### Point defects in crystals that contain nitrogen, with calculated maximum gap near the Fermi level, change in volume per atom and distance to the site's neighbours

Using VASP and PBE, the maximum gap near the Fermi level, change in volume per atom and distance to the site's neighbours were calculated for 19 point defects in crystals that contain nitrogen. The results are tabulated below.

| crystal | crystal structure | defect | max. gap near the Fermi level (eV) | change in volume (%) | mean distance to neighbours (Å) |
|---|---|---|---|---|---|
| Na3BN2 | P2_1/c | Ge-doped, cell of 24 atoms | 0.64 | 7.264 | 1.77 |
| BC2N | P222_1 | 12.5% S | 1.55 | 5.171 | 1.80 |
| YAl2N3 | P-3m1 | Pb-doped, cell of 24 atoms | 0.70 | 5.138 | 2.28 |
| B3PN2 | Cm | Al-doped, cell of 36 atoms | 0.80 | 4.100 | 1.77 |
| GaN | zinc blende | Pb-doped, cell of 32 atoms | 0.86 | 3.784 | 2.25 |
| AlGaInN3 | Cm | 8.33% S, +1.5% biaxial strain in the (11-20) plane | 0.35 | 3.462 | 2.41 |
| ScAlN2 | Cm | 8.33% Sr | 2.79 | 2.048 | 2.44 |
| Ga3InN4 | Pc | 12.5% C | 0.86 | 1.286 | 2.04 |
| ScAlGa2N4 | P3m1 | Zn-doped, cell of 32 atoms | 2.22 | 1.162 | 2.07 |
| TiHgN2 | P3m1 | O-doped, cell of 36 atoms | 0.95 | 0.790 | 2.24 |
| MgSiN2 | P3m1 | C-doped, cell of 36 atoms | 0.37 | 0.731 | 1.73 |
| BN | I-4m2 | C-doped, −2% biaxial strain in the (001) plane, cell of 32 atoms | 3.75 | 0.620 | 1.57 |
| GaAlN2 | P-4m2 | 12.5% Ge | 2.52 | 0.431 | 1.91 |
| Al3Ga2InN6 | P3m1 | Si-doped, cell of 36 atoms | 0.57 | 0.137 | 1.81 |
| Lu3Sc2N5 | R-3m | 20% O | 0.63 | -0.709 | 2.40 |
| YSc2InN4 | I-4m2 | Zn-doped, cell of 32 atoms | 0.67 | -0.926 | 2.37 |
| Y6ScInN8 | C2/m | Zr-doped, cell of 32 atoms | 0.51 | -1.557 | 2.33 |
| Sn3N4 | Fd-3m | Al-doped, cell of 28 atoms | 0.38 | -2.081 | 2.00 |
| ZnSiN2 | R3m | 14.3% B | 1.04 | -3.091 | 1.42 |

The largest maximum gap near the Fermi level in the table belongs to C-doped BN (3.75 eV), and the smallest to AlGaInN3 with 8.33% S (0.35 eV). In this set of crystals, the maximum gap near the Fermi level shows no clear dependence on the distance to the site's neighbours. With distances to the site's neighbours of 2.41 Å and 2.44 Å, AlGaInN3 with 8.33% S and ScAlN2 with 8.33% Sr are nearly alike in this respect, but their maximum gaps near the Fermi level, 0.35 eV and 2.79 eV, are clearly apart.